### Antimony-doped crystals that contain selenium: change in volume per atom, substitution energy and distance to the site's neighbours

The table lists 8 antimony-doped crystals that contain selenium. For each one it gives the change in volume per atom, substitution energy and distance to the site's neighbours. All values were calculated with PET-MAD-S 1.6+D3(BJ) in UPET.

\begin{tabular}{lrrrrr}
\hline
crystal & crystal structure & defect & change in volume (\%) & substitution energy (eV) & mean distance to neighbours (Å) \\
\hline
Zr3Se4S2 & R3 & Sb-doped, cell of 36 atoms & 0.354 & 3.068 & 2.8984 \\
HfSe2 & CdI2 type & Sb-doped, −3\% biaxial strain in the (0001) plane, cell of 27 atoms & 0.010 & 2.658 & 2.9158 \\
Sn3Se4S2 & Cm & Sb-doped, cell of 27 atoms & 0.405 & 1.996 & 2.9186 \\
Mo4Se5S3 & P3m1 & Sb-doped, cell of 36 atoms & 2.367 & 1.908 & 2.7603 \\
MoTeSe & P-6m2 & Sb-doped, cell of 24 atoms & -0.046 & 0.646 & 2.7708 \\
Mo4Te3Se2S3 & Cm & Sb-doped, cell of 24 atoms & 0.096 & 0.600 & 2.7680 \\
Mo2TeSe2S & P3m1 & Sb-doped, +1.6\% biaxial strain in the (0001) plane, cell of 24 atoms & 0.912 & 0.586 & 2.7799 \\
GeSeS & P3m1 & Sb-doped, cell of 27 atoms & 5.688 & 0.414 & 2.6067 \\
\hline
\end{tabular}

The distance to the site's neighbours spans from 2.6067 Å for Sb-doped GeSeS to 2.9186 Å for Sb-doped Sn3Se4S2. Crystals with a higher substitution energy tend to have a larger distance to the site's neighbours as well. Compare Sb-doped Mo4Se5S3 (substitution energy 1.908 eV, distance to the site's neighbours 2.7603 Å) with Sb-doped Mo2TeSe2S (substitution energy 0.586 eV, distance to the site's neighbours 2.7799 Å). Sb-doped Mo4Se5S3 has the higher substitution energy, yet the smaller distance to the site's neighbours. We treat neutral defects only. The energies assume exchange of atoms with the pure elements.